Here we collect 17 arsenic-doped crystals that contain carbon. For each one the table gives the substitution energy and distance to the site's neighbours, calculated with PET-OMat-S using UPET 0.3.1.

| crystal | crystal structure | defect | substitution energy (eV) | mean distance to neighbours (Å) |
|---|---|---|---|---|
| Si3GeC4 | P3m1 | As-doped, cell of 32 atoms | 3.034 | 2.2035 |
| Ti3C2F | P-4m2 | As-doped, cell of 24 atoms | 0.613 | 2.4581 |
| Si3GeC2 | Pm | As-doped, cell of 24 atoms | 0.044 | 2.3204 |
| Si5C | I-4m2 | As-doped, cell of 30 atoms | -1.769 | 2.5097 |
| Si7C | Amm2 | As-doped, cell of 32 atoms | -1.753 | 2.5030 |
| Si3Ge2Sn2C3 | P3m1 | As-doped, cell of 30 atoms | 1.201 | 2.0669 |
| ZnCN2 | I-42d | As-doped, cell of 32 atoms | 2.315 | 1.8045 |
| Si4Ge2SnC3 | P3m1 | As-doped, cell of 30 atoms | 0.970 | 2.3306 |
| Si4GeC3 | Amm2 | As-doped, cell of 32 atoms | -0.211 | 2.2467 |
| TaSiC2 | P3m1 | As-doped, cell of 36 atoms | 1.007 | 2.4550 |
| SiC | zinc blende | As-doped, cell of 54 atoms | 2.938 | 2.1960 |
| MnCN2 | R-3m | As-doped, cell of 32 atoms | 3.411 | 1.7539 |
| WSiC2 | P3m1 | As-doped, −0.5% biaxial strain in the (0001) plane, cell of 32 atoms | 2.475 | 2.2417 |
| C | diamond | As-doped, +0.5% biaxial strain in the (111) plane, cell of 32 atoms | 6.264 | 1.7819 |
| MoSiC2 | P3m1 | As-doped, cell of 32 atoms | 0.604 | 2.4524 |
| Si9GeC4 | Cm | As-doped, cell of 28 atoms | 0.666 | 2.0113 |
| CsAgC2 | P4_2/mmc | As-doped, cell of 32 atoms | 1.467 | 1.7263 |

If you compare pairs of crystals, the one with the larger distance to the site's neighbours mostly has the lower substitution energy. The tendency does not hold for As-doped Si3GeC4 and As-doped CsAgC2. The distance to the site's neighbours of As-doped Si3GeC4 is 2.2035 Å and that of As-doped CsAgC2 is 1.7263 Å, but the substitution energy of As-doped Si3GeC4 (3.034 eV) is higher than that of As-doped CsAgC2 (1.467 eV). Taking only the 12 crystals that contain silicon, the mean substitution energy comes to 0.767 eV. The rest of the table gives 2.814 eV. As-doped ZnCN2 and As-doped C almost match in distance to the site's neighbours, at 1.8045 Å and 1.7819 Å, but differ clearly in substitution energy, at 2.315 eV and 6.264 eV. For the defect energies, atoms are exchanged with the pure elements, and the defects are neutral.